I have now computed change in volume per atom and distance to the site's neighbours for 6 vanadium-doped crystals that contain boron with PET-OMat-S, running UPET, and the results are collected in the following table.

```
crystal   crystal structure                     defect  change in volume (%)  mean distance to neighbours (Å)
Zr2CrB2              P4/mbm  V-doped, cell of 30 atoms                -2.366                           2.5277
TaB2                 P6/mmm  V-doped, cell of 24 atoms                -1.418                           2.4035
MoB2                   R-3m  V-doped, cell of 24 atoms                -1.077                           2.3127
WB2                P6_3/mmc  V-doped, cell of 48 atoms                -0.585                           2.3124
MnB2                 P6/mmm  V-doped, cell of 24 atoms                 0.932                           2.2826
BaTiB2O6                R-3  V-doped, cell of 40 atoms                -0.127                           1.9624
```

I see a general tendency for a larger change in volume per atom to go with a smaller distance to the site's neighbours. I note an exception in V-doped MnB2 compared with V-doped BaTiB2O6: its change in volume per atom is larger (0.932 % versus -0.127 %), while its distance to the site's neighbours is larger (2.2826 Å versus 1.9624 Å). Of the crystals in the table, V-doped MnB2 has the largest change in volume per atom (0.932 %) and V-doped Zr2CrB2 the smallest change in volume per atom (-2.366 %).